# Table of Fermi velocity and phonon-limited resistivity at 300 K for crystals that contain platinum

For 9 crystals that contain platinum, r2SCAN calculations in the unnamed code yield the Fermi velocity and phonon-limited resistivity at 300 K shown in the table.

| crystal | mean Fermi velocity (×10⁵ m/s) | resistivity from phonons at 300 K (μΩ cm) |
|---|---|---|
| CuPt3 (I4/mmm) | 2.71 | 24.18 |
| TiAl2Pt (P4/mmm) | 4.20 | 21.98 |
| Pt3Rh (Cmmm) | 3.41 | 12.09 |
| PtRhMo2 (Pmm2) | 5.61 | 11.52 |
| AlCuPt2 (P4/mmm) | 6.58 | 10.91 |
| NiCu2Pt (P4/mmm) | 3.06 | 6.00 |
| AgPt (WC type) | 9.20 | 4.43 |
| LiPt (WC type) | 9.27 | 4.24 |
| Cu3Pt (I4/mmm) | 7.76 | 2.77 |

Crystals with a higher phonon-limited resistivity at 300 K mostly have a lower Fermi velocity. The trend fails for TiAl2Pt against NiCu2Pt: TiAl2Pt leads in phonon-limited resistivity at 300 K (21.98 μΩ cm against 6.00 μΩ cm), but its Fermi velocity is higher (4.20 ×10⁵ m/s against 3.06 ×10⁵ m/s). LiPt has the highest Fermi velocity in the table, at 9.27 ×10⁵ m/s, and CuPt3 the lowest, at 2.71 ×10⁵ m/s.